**Maximum zone-centre phonon frequency without LO shift, bulk modulus, Young's modulus and mean nearest-neighbour distance for a set of crystals of space group Cmm2**

For 9 crystals of space group Cmm2, the maximum zone-centre phonon frequency without LO shift, bulk modulus, Young's modulus and mean nearest-neighbour distance were calculated with PET-OMAD-S using UPET 0.3.1, and the results are collected in the table below.

```
crystal,"max. phonon at Γ, no LO shift (cm⁻¹)",bulk modulus (GPa),Young's modulus (GPa),mean nearest-neighbour distance (Å)
Sc3Al3Ga2P8,434.6,74.86,34.7,2.40
Sc3Al3Ga2As8,361.2,63.03,35.7,2.49
AlGa3Bi2As2,314.3,50.04,63.6,2.55
TaNbMo2,236.3,206.32,168.8,2.71
Sc3Al3Ga2N8,734.7,169.25,177.7,1.95
TaWMo2,242.6,247.52,235.6,2.71
SiGe2PbO8,805.7,210.19,270.4,1.86
TaNbW2O8,799.4,261.16,299.5,1.99
V2WMoSi8,424.8,192.14,356.3,2.55
```

Replacing one element by the next member of its group, as in Sc3Al3Ga2N8 1.95 Å, Sc3Al3Ga2P8 2.40 Å, Sc3Al3Ga2As8 2.49 Å, raises the mean nearest-neighbour distance at each step. A tendency can be observed for the mean nearest-neighbour distance to be smaller in crystals whose maximum zone-centre phonon frequency without LO shift is higher, though not without exceptions. TaNbW2O8 departs from this tendency: its maximum zone-centre phonon frequency without LO shift is higher than that of Sc3Al3Ga2N8 (799.4 cm⁻¹ against 734.7 cm⁻¹), yet its mean nearest-neighbour distance is larger (1.99 Å against 1.95 Å).